# Crystals of four elements: effective electron mass and band gap

This entry lists 6 crystals of four elements together with their effective electron mass and band gap, which I obtained from PBEsol calculations in GPAW.

| crystal | electron mass (mₑ) | band gap (eV) |
|---|---|---|
| Ce2CdHgO6 (R32) | 2.3 | 2.01 |
| LiCu2Ag2Cl5 (Cm) | 0.4 | 0.84 |
| K2MgZnF6 (Fm-3m) | 0.5 | 5.54 |
| Zn2Cd2TeSe3 (Pm) | 0.1 | 0.68 |
| Sr2Li2TeC (Pmn2_1) | 0.2 | 0.59 |
| Al3GaInSb5 (Pm) | 0.1 | 0.36 |

Where the band gap is larger, the effective electron mass tends to be larger too, with some exceptions. K2MgZnF6 does not fit this: its band gap is larger than that of Ce2CdHgO6 (5.54 eV against 2.01 eV), yet its effective electron mass is smaller (0.5 mₑ against 2.3 mₑ). The band gap ranges from 0.36 eV for Al3GaInSb5 to 5.54 eV for K2MgZnF6.

Band gaps calculated with PBEsol are usually smaller than measured ones.